# Computed densities of states near the Fermi level for crystals that contain cobalt

Listed below are 17 crystals that contain cobalt together with their densities of states near the Fermi level, as calculated with PBEsol using the unnamed plane-wave code. The column with the mean atomic mass is derived from the formula and not from any calculation.

\begin{tabular}{lrrr}
\hline
crystal & structure & DOS within 0.2 eV of the Fermi level (states/eV per atom) & mean atomic mass (u) \\
\hline
TiNbCo4 & F-43m & 1.48 & 63 \\
FeCo2Au4 & R-3m & 1.05 & 137 \\
In3Co4Au & P-6m2 & 1.08 & 97 \\
Fe7Co & Immm & 0.84 & 56 \\
CoPdGe2 & P2\_1 & 0.51 & 78 \\
CoNi2Si6 & Immm & 0.15 & 38 \\
ZnCoPt2O4 & P2/m & 0.59 & 72 \\
CoCuPtRu & P4mm & 0.88 & 105 \\
CoNi2Rh & C2/m & 1.24 & 70 \\
Fe5Co2Ni2Pt & P4mm & 0.86 & 71 \\
ZnCoPb2S4 & P4/mmm & 0.56 & 83 \\
Co2NiMo2 & I4/mmm & 1.11 & 74 \\
CoSnO3 & R-3 & 0.74 & 45 \\
Al2CoNi5 & I4/mmm & 0.98 & 51 \\
CoRu & Cmcm & 1.26 & 80 \\
Co3Ru4 & R-3m & 1.39 & 83 \\
TiCoTe4 & P2/m & 0.53 & 103 \\
\hline
\end{tabular}

Knowing the mean atomic mass of a crystal in this table gives no clear indication of its density of states near the Fermi level. The 3 crystals that contain ruthenium have a mean density of states near the Fermi level of 1.18 states/eV per atom, while the others average 0.84 states/eV per atom.